**Gap between filled and empty levels and distance to the site's neighbours calculated for point defects in crystals that contain silicon**

For 6 point defects in crystals that contain silicon, we calculated the gap between filled and empty levels and distance to the site's neighbours with optPBE-vdW, using VASP. The results are collected in the table below.

```
crystal,crystal structure,defect,gap between filled and empty levels (eV),mean distance to neighbours (Å)
Si,Ia-3,3.12% Bi,0.00,2.7158
MgCu2SiS4,Pmn2_1,"Sb-doped, cell of 32 atoms",0.02,2.5542
SiS2,CdI2 type,"Nb-doped, cell of 27 atoms",0.00,2.4753
CaSiO3,cubic perovskite,"Bi-doped, cell of 40 atoms",0.00,2.0667
Si3N4,P31c,"Pt-doped, cell of 28 atoms",0.53,2.0216
SiO2,I-42d,12.5% Fe,0.67,1.7881
```

In general, the gap between filled and empty levels is smaller where the distance to the site's neighbours is larger, with some exceptions. Compared with Bi-doped CaSiO3, Sb-doped MgCu2SiS4 has a larger distance to the site's neighbours (2.5542 Å versus 2.0667 Å) but a gap between filled and empty levels that is larger (0.02 eV versus 0.00 eV), contrary to the general tendency.